# Calculated densities of states near the Fermi level for crystals of space group P4/mmm

The densities of states near the Fermi level of 6 crystals of space group P4/mmm were computed in FLEUR at the WC level and are listed here. Before these calculations, all structures had been relaxed with PBE. No calculation enters the mean atomic mass, which the formula alone fixes.

| crystal | DOS within 0.2 eV of the Fermi level (states/eV per atom) | mean atomic mass (u) |
|---|---|---|
| Ta6PdPt | 0.9 | 173.40 |
| V6PdPt | 1.3 | 75.89 |
| TiAl6W | 0.4 | 49.20 |
| Zn2AlNi3 | 0.5 | 55.64 |
| Nb6PdPt | 1.0 | 107.37 |
| Li2PbAsN | 0.6 | 62.00 |

The density of states near the Fermi level ranges from 0.4 states/eV per atom for TiAl6W to 1.3 states/eV per atom for V6PdPt. Crystals with a higher density of states near the Fermi level mostly have a higher mean atomic mass as well. The tendency fails for V6PdPt and Ta6PdPt. Although V6PdPt has the higher density of states near the Fermi level, 1.3 states/eV per atom against 0.9 states/eV per atom, its mean atomic mass of 75.89 u is lower than the 173.40 u of Ta6PdPt. Down the group, the density of states near the Fermi level falls without a break: V6PdPt 1.3 states/eV per atom, Nb6PdPt 1.0 states/eV per atom, Ta6PdPt 0.9 states/eV per atom.